We report here the defect formation energy, outward shift of the neighbours and maximum shift of a host atom of 17 gallium vacancies in crystals that contain arsenic, each calculated with PBE in GPAW.

| crystal | crystal structure | defect | defect formation energy (eV) | mean outward shift of neighbours (Å) | max. shift of a host atom (Å) |
|---|---|---|---|---|---|
| GaAs | Pa-3 | Ga vacancy, cell of 31 atoms | 1.8 | -0.01 | 0.45 |
| GaAlAs2 | P-4m2 | Ga vacancy, cell of 31 atoms | 3.6 | -0.14 | 0.14 |
| AlGa2As3 | I-4m2 | Ga vacancy, cell of 53 atoms | 3.2 | -0.16 | 0.17 |
| GaInSbAs | R3m | Ga vacancy, cell of 27 atoms | 2.0 | -0.17 | 0.63 |
| AlGa7As8 | Cm | Ga vacancy (site 4 of 5), cell of 31 atoms | 3.1 | -0.18 | 0.24 |
| AlGa2SbAs2 | Imm2 | Ga vacancy (next to 4 As), cell of 29 atoms | 3.1 | -0.18 | 0.20 |
| Ga2InAs3 | P3m1 | Ga vacancy (site 1 of 2), cell of 23 atoms | 3.1 | -0.19 | 0.28 |
| Ga3AlAs4 | P3m1 | Ga vacancy (site 1 of 3), cell of 31 atoms | 3.2 | -0.19 | 0.26 |
| Ga4SbAs3 | R3m | Ga vacancy (site 3 of 4), cell of 31 atoms | 2.7 | -0.20 | 0.26 |
| AlGa4As5 | Cm | Ga vacancy (site 3 of 4), cell of 29 atoms | 3.4 | -0.22 | 0.28 |
| AlGa2Sb2As | Cm | Ga vacancy (next to 1 As and 3 Sb), cell of 35 atoms | 2.2 | -0.24 | 0.28 |
| AlGa3Bi2As2 | P3m1 | Ga vacancy (site 2 of 3), cell of 31 atoms | 1.3 | -0.25 | 0.47 |
| Ga3InSb2As2 | Amm2 | Ga vacancy (site 1 of 2), cell of 31 atoms | 2.4 | -0.25 | 0.33 |
| GaIn3As4 | P-43m | Ga vacancy, cell of 31 atoms | 3.3 | -0.26 | 0.26 |
| GaBAs2 | R3m | Ga vacancy, cell of 27 atoms | 1.3 | -0.32 | 0.42 |
| Ga2SbAs | Pmm2 | Ga vacancy (next to 3 As and 1 Sb), cell of 23 atoms | 2.5 | -0.35 | 0.87 |
| GaInBiAs | R3m | Ga vacancy, cell of 27 atoms | 1.5 | -0.40 | 0.42 |

The maximum shift of a host atom ranges from 0.14 Å for the Ga vacancy in GaAlAs2 to 0.87 Å for the Ga vacancy in Ga2SbAs. Across the table, maximum shift of a host atom and defect formation energy broadly move in opposite directions. Exceptions do occur. The Ga vacancy in AlGa4As5 has a larger maximum shift of a host atom than the Ga vacancy in AlGa7As8 (0.28 Å against 0.24 Å), yet its defect formation energy is higher (3.4 eV against 3.1 eV). Averaged over the 8 crystals that contain aluminium, the maximum shift of a host atom is 0.26 Å. The remaining ones average 0.44 Å. Defect energies are reported for neutral defects, with atoms exchanged with the pure elements.